### Elastic constant C11, elastic constant C13, volume per atom and longitudinal speed of sound across crystals that contain platinum

Listed here are 14 crystals that contain platinum together with their elastic constant C11, elastic constant C13, volume per atom and longitudinal speed of sound, each obtained from a PET-OMAD-S calculation in UPET 0.3.1.

| crystal | structure | C11 (GPa) | C13 (GPa) | volume per atom (Å³) | longitudinal speed of sound (km/s) |
|---|---|---|---|---|---|
| CoPtO2 | R-3m | 373.4 | 174 | 10.07 | 5.8 |
| NiPtRu2 | P-6m2 | 448.6 | 184 | 13.14 | 5.5 |
| Al3NiPtRh | P4mm | 222.5 | 165 | 13.06 | 5.2 |
| AgPtRu3 | R3m | 443.5 | 126 | 14.30 | 5.2 |
| Al2Cu4Pt | R3m | 218.3 | 93 | 13.13 | 4.9 |
| AgPtIr3 | R3m | 502.1 | 155 | 14.67 | 4.7 |
| AlCuPt2 | P4/mmm | 306.0 | 159 | 13.60 | 4.6 |
| Pd2Pt2SiGe3 | I4mm | 240.4 | 120 | 15.28 | 4.3 |
| GaPt3 | I4/mcm | 325.8 | 189 | 14.72 | 4.1 |
| Pt2Ge | I4/mmm | 254.7 | 150 | 16.41 | 4.1 |
| GaPt6Sb | P4/mmm | 266.0 | 171 | 15.52 | 3.9 |
| PdPtTe2 | P-3m1 | 144.1 | 90 | 21.38 | 3.7 |
| AgPtBi2 | P-3m1 | 108.4 | 59 | 23.82 | 3.0 |
| PdPtTe2 | R3m | 103.7 | 56 | 22.17 | 3.0 |

The 3 crystals that contain palladium have a mean longitudinal speed of sound of 3.7 km/s, while the remaining ones average 4.6 km/s. The longitudinal speed of sound and the volume per atom largely move against each other, and a smaller volume per atom is found mostly among the crystals whose longitudinal speed of sound is higher. Not every pair follows it, however. For NiPtRu2 the longitudinal speed of sound is 5.5 km/s and for Al3NiPtRh it is 5.2 km/s, so NiPtRu2 has the higher longitudinal speed of sound, but its volume per atom of 13.14 Å³ is larger than the 13.06 Å³ found for Al3NiPtRh.